Let us work through a set of 7 crystals of space group I4mm. Their maximum atomic spin moment, density and volume per atom were calculated with VASP at the PBEsol level and are listed below. Note the difference in kind here: the mean atomic mass comes from the formula alone, not from the calculations.

```
crystal     max. spin moment of an atom (μB)  mean atomic mass (u)  density (g/cm³)  volume per atom (Å³)
Ti3W4                                   0.15                 125.6            12.98                16.061
Ca3MnReSe7                              3.50                  76.2             5.29                23.928
GdAl3Cu                                 6.82                  60.3             5.56                18.015
HfTiCrN3                                2.23                  53.4             8.94                 9.915
Ca3MnReS7                               3.07                  48.8             3.90                20.800
Ca3MnReO7                               2.78                  39.4             5.53                11.836
Ti2CrC2N                                1.30                  31.0             5.60                 9.188
```

Of all the crystals listed, GdAl3Cu has the largest maximum atomic spin moment, 6.82 μB, while Ti3W4 has the smallest, 0.15 μB. Here the two properties run against each other: where the density is higher, the maximum atomic spin moment is usually smaller. A departure from this is found for GdAl3Cu and Ca3MnReS7. Although the density of GdAl3Cu is higher (5.56 g/cm³ versus 3.90 g/cm³), its maximum atomic spin moment is larger (6.82 μB versus 3.07 μB). A simple case is Ca3MnReO7 2.78 μB, Ca3MnReS7 3.07 μB, Ca3MnReSe7 3.50 μB. Moving down the group, the maximum atomic spin moment increases at every step. Compare GdAl3Cu and Ca3MnReO7. Their density is nearly the same (5.56 g/cm³ and 5.53 g/cm³), but their maximum atomic spin moment differs clearly: 6.82 μB against 2.78 μB. If we pick out the 3 crystals that contain titanium, their mean maximum atomic spin moment is 1.23 μB, compared with 4.04 μB for the remaining ones.